## Calculated Young's modulus, bulk modulus and minimum optical phonon frequency for crystals of four elements

The table below lists the Young's modulus, bulk modulus and minimum optical phonon frequency of 17 crystals of four elements, calculated with AM05 in SIESTA. No calculation is needed for the mean atomic mass, which is fixed by the formula of each crystal.

```
crystal,structure,Young's modulus (GPa),bulk modulus (GPa),mean atomic mass (u),min. optical phonon at Γ (cm⁻¹)
Ba2TaAlO6,Fm-3m,271.1,172,58,138.7
Mg3PbSe2S2,Cmmm,90.7,61,63,68.0
CsPbIF2,P4/mmm,31.3,30,101,-79.4
GaCuBTe4,I-4,50.7,40,93,64.7
Mg2ZnCdO4,Pm,94.7,119,36,76.8
Rb3K3Ag2O2,P-4m2,27.6,18,62,36.9
AlGaInAs3,P3m1,90.5,63,73,44.9
TlBiTeSe,C2/m,50.0,34,155,37.2
KBaI2Br,P4/mmm,12.8,14,102,-52.2
Rb2ScInSe4,I-42m,28.1,20,81,49.7
Mg2SiSnO6,Cm,106.1,82,29,66.0
CsLiCrO4,F-43m,20.8,35,37,-68.7
Li2TaSbO6,R-3,239.7,144,41,99.6
CsLiWO4,F-43m,25.1,38,55,-90.8
Cd2NiAuPb2,F222,56.6,77,149,39.8
K2TaSbO6,Fm-3m,295.0,169,48,131.0
AlIn2Cu3O6,C2/m,113.7,139,45,74.1
```

- The highest bulk modulus in the table is found for Ba2TaAlO6 (172 GPa), and the lowest bulk modulus for KBaI2Br (14 GPa).
- On the whole, Young's modulus increases along with bulk modulus: where the bulk modulus is higher, the Young's modulus is usually higher too.
- An exception is found for CsLiCrO4 and Rb2ScInSe4: CsLiCrO4 has the higher bulk modulus of the two (35 GPa against 20 GPa), yet its Young's modulus is lower (20.8 GPa against 28.1 GPa).
- Likewise, for CsLiWO4 and CsPbIF2 the bulk modulus is higher for CsLiWO4 (38 GPa against 30 GPa), while the Young's modulus of CsLiWO4 is lower (25.1 GPa against 31.3 GPa).
- The mean bulk modulus is 162 GPa for the 3 crystals that contain tantalum and 55 GPa for all others in the table.

A negative entry among the phonon frequencies should be read as an imaginary frequency, which means that the structure is unstable in this form.